We start from 16 crystals that contain tantalum. For each of them the table gives the formation energy and density of states near the Fermi level, calculated at the PBE level with VASP 6.6.1.

| crystal | structure | formation energy (eV/atom) | DOS within 0.2 eV of the Fermi level (states/eV per atom) |
|---|---|---|---|
| TaNbW | P3m1 | 0.31 | 0.98 |
| Ta3AgW4 | Pm | 0.15 | 0.72 |
| Ta2CuW | P4/mmm | 0.05 | 0.89 |
| Ta2H | C2/m | -0.09 | 0.53 |
| TaAl5CuW | P4/mmm | -0.16 | 0.38 |
| RbTaCuN2 | P-4m2 | -0.24 | 0.61 |
| Ta3Si5Ge | C2 | -0.42 | 0.37 |
| TiTaW2N4 | P3m1 | -0.55 | 0.50 |
| TaMo2CN2 | Amm2 | -0.58 | 0.37 |
| HfTa3Al2C2 | P3m1 | -0.61 | 0.33 |
| Ti2Ta2VC5 | R-3m | -0.72 | 0.34 |
| Hf2TaC3 | I4/mmm | -0.91 | 0.22 |
| Ta2Nb3P5 | Amm2 | -0.99 | 0.20 |
| Ti4TaCN4 | Imm2 | -1.44 | 0.41 |
| Sr2TaRuO6 | P4/mmm | -2.46 | 0.26 |
| TaO2 | rutile | -2.59 | 0.41 |

Compare the formation energy with the density of states near the Fermi level: where one is higher, the other is usually higher too. Compare HfTa3Al2C2 with TaO2. Although HfTa3Al2C2 has the higher formation energy of the two (-0.61 eV/atom against -2.59 eV/atom), its density of states near the Fermi level of 0.33 states/eV per atom is lower than the 0.41 states/eV per atom of TaO2. No crystal in the table exceeds TaNbW in density of states near the Fermi level (0.98 states/eV per atom), and none falls below Ta2Nb3P5 (0.20 states/eV per atom).